Calculated mean nearest-neighbour distance and interlayer binding energy for sheets that contain sulfur

The values in the table are computed ones: the mean nearest-neighbour distance and interlayer binding energy of 9 sheets that contain sulfur, from PET-OMat-S+D3(BJ) runs in UPET.

| crystal | form | mean nearest-neighbour distance (Å) | binding energy of the two layers (J/m²) |
|---|---|---|---|
| ScGaS3 | turned 180°, S over a deeper S | 2.343 | 0.45 |
| PtS2 | turned 180°, S over a deeper S | 2.388 | 0.47 |
| MoS2 | parallel, S over a hollow | 2.398 | 0.47 |
| WS2 | turned 180°, S over W | 2.409 | 0.51 |
| GaInS2 | turned 180°, S over In | 2.446 | 0.29 |
| WSeS | parallel, Se over S | 2.454 | 0.39 |
| ZrS2 | turned 180°, S over a deeper S | 2.559 | 0.37 |
| HfSeS | parallel, Se over Hf | 2.583 | 0.35 |
| Bi2S3 | turned 180°, S over S | 2.777 | 0.17 |

If you compare two crystals from the table, the one with the larger mean nearest-neighbour distance usually has the lower interlayer binding energy. An example that breaks the trend is WS2, which has a larger mean nearest-neighbour distance than ScGaS3 (2.409 Å and 2.343 Å) but an interlayer binding energy that is higher (0.51 J/m² and 0.45 J/m²).